We ran PET-OMAD-S calculations in UPET 0.3.1 on 14 crystals that contain nitrogen, and what you see in the table are the resulting Poisson's ratio, Young's modulus, minimum optical phonon frequency and elastic constant C44.

| crystal | structure | Poisson's ratio | Young's modulus (GPa) | min. optical phonon at Γ (cm⁻¹) | C44 (GPa) |
|---|---|---|---|---|---|
| HgGeAsN | P3m1 | 0.32 | 77.25 | 48.0 | 19.2 |
| CaTiPN | R3m | 0.29 | 156.67 | 166.0 | 99.4 |
| InBPN | P3m1 | 0.29 | 167.88 | 121.0 | 41.8 |
| ZrHfCN | P3m1 | 0.34 | 198.30 | 113.3 | 20.0 |
| AlW2N | P6_3/mmc | 0.33 | 252.81 | 38.1 | 94.9 |
| YSc2InN4 | R3m | 0.25 | 280.14 | 102.3 | 97.6 |
| TaNb2V2N5 | R3m | 0.32 | 315.75 | 90.9 | 158.1 |
| HfSiGe4N8 | R3m | 0.28 | 321.58 | 148.0 | 103.8 |
| HfNb2CN2 | P3m1 | 0.27 | 361.73 | 112.3 | 181.1 |
| TaMoN | I-4m2 | 0.28 | 362.37 | 153.1 | 115.3 |
| Zr3HfCN3 | Pm-3m | 0.24 | 363.86 | 156.9 | 113.8 |
| Hf3NbN4 | R-3m | 0.25 | 384.26 | 94.2 | 202.7 |
| HfTi3CN3 | R3m | 0.23 | 406.89 | 120.4 | 193.3 |
| Nb2WCN2 | P3m1 | 0.24 | 502.05 | 144.4 | 199.7 |

If you sort by Young's modulus, the Poisson's ratio mostly goes down, so a higher Young's modulus tends to come with a lower Poisson's ratio. Not every crystal fits, though. AlW2N has a Young's modulus of 252.81 GPa against 156.67 GPa for CaTiPN, but its Poisson's ratio, at 0.33, is higher than the 0.29 of CaTiPN. We can write down one more exception with TaMoN and YSc2InN4. The Young's modulus is higher for TaMoN, 362.37 GPa compared with 280.14 GPa for YSc2InN4. For Poisson's ratio, though, the value of TaMoN, 0.28, is higher than the value of YSc2InN4, 0.25.